Here we look at 14 crystals that contain cadmium. Their minimum direct gaps were calculated in PySCF 2.15.1 with HSE06, and the table below shows the results. Before these calculations, all structures were relaxed with a different method, PBEsol. The mean atomic mass is included for comparison. It follows from the formula rather than from any calculation.

```
crystal    structure  mean atomic mass (u)  minimum direct gap (eV)
Zn2CdS3         P3m1                 56.56                      2.4
Cd4TeSe2S      P-42m                 95.91                      1.2
Cd2TeSe        P-4m2                107.85                      1.1
HgCdTe2          R3m                142.05                      0.3
Cd2PI           P3m1                 95.67                      0.8
Cd4TeS3        P-43m                 84.18                      1.4
Zn2CdO3         P3m1                 48.53                      1.2
ZnCdHgTe3       P3m1                126.86                      0.9
Zn2CdTe3        P3m1                104.33                      1.7
Zn2CdSe3        P3m1                 80.01                      1.6
CdHgSeS          R3m                106.01                      0.5
HgCdSe2         P3m1                117.74                      0.3
ZnCdSe2         P3m1                 83.93                      1.5
Cd4TeSe2S       P3m1                 95.91                      0.7
```

The series Zn2CdO3 1.2 eV, Zn2CdS3 2.4 eV, Zn2CdSe3 1.6 eV, Zn2CdTe3 1.7 eV shows that moving one element down its group does not shift the minimum direct gap consistently in one direction. On the whole, the minimum direct gap falls as the mean atomic mass rises: where the mean atomic mass is higher, the minimum direct gap is usually smaller. Not every pair follows the trend. Compare Zn2CdTe3 and Zn2CdO3: the mean atomic mass is 104.33 u for Zn2CdTe3 and 48.53 u for Zn2CdO3, while the minimum direct gap is 1.7 eV and 1.2 eV, so here the minimum direct gap is larger for the crystal whose mean atomic mass is higher. Another counterexample is found in Cd2TeSe and Cd4TeSe2S (P3m1), since Cd2TeSe has the higher mean atomic mass of the two (107.85 u, compared with 95.91 u for Cd4TeSe2S (P3m1)) and yet its minimum direct gap, 1.1 eV, is larger than the 0.7 eV of Cd4TeSe2S (P3m1). With mean atomic masses of 104.33 u and 106.01 u, Zn2CdTe3 and CdHgSeS are practically alike in this respect, but their minimum direct gaps of 1.7 eV and 0.5 eV are clearly apart.